Crystals that contain manganese: shear modulus, density and minimum optical phonon frequency

We consider here 11 crystals that contain manganese, whose shear modulus, density and minimum optical phonon frequency were computed with SevenNet-l3i5 in SevenNet and are listed in the table that follows.

| crystal | structure | shear modulus (GPa) | density (g/cm³) | min. optical phonon at Γ (cm⁻¹) |
|---|---|---|---|---|
| Mn2InB2 | Cmmm | 60.0 | 7.62 | 85 |
| MnFe2Co8Ni | Cmm2 | 84.4 | 8.51 | 100 |
| MnFe3CoPd3 | Pmm2 | 55.0 | 9.21 | 56 |
| NbMnCo3Cu3 | P-4m2 | 38.2 | 8.80 | 60 |
| Mn2Ni4AuSi | R-3m | 23.7 | 9.50 | 68 |
| Mn3Ni3SbP2 | P-6 | 48.4 | 7.70 | 102 |
| MnFeB8 | P2/m | 105.9 | 4.51 | 61 |
| Mn2ZnCdTe4 | R3m | 12.3 | 5.10 | 24 |
| MnFeCo3Ni3 | P-4m2 | 87.0 | 8.74 | 138 |
| MnWMoB2 | Cmmm | 116.5 | 11.14 | 109 |
| Mn4Hg2TeSe5 | P3m1 | 9.4 | 5.55 | 17 |

Of the crystals in the table, MnWMoB2 has the highest shear modulus, at 116.5 GPa, and Mn4Hg2TeSe5 the lowest, at 9.4 GPa. There is a general tendency for the minimum optical phonon frequency to be higher in those crystals whose shear modulus is higher.

Compare MnFeB8 with Mn3Ni3SbP2. With 105.9 GPa against 48.4 GPa, MnFeB8 has a higher shear modulus, yet its minimum optical phonon frequency of 61 cm⁻¹ is lower than the 102 cm⁻¹ of Mn3Ni3SbP2. The 3 crystals that contain boron have a mean shear modulus of 94.1 GPa, the remainder one of 44.8 GPa.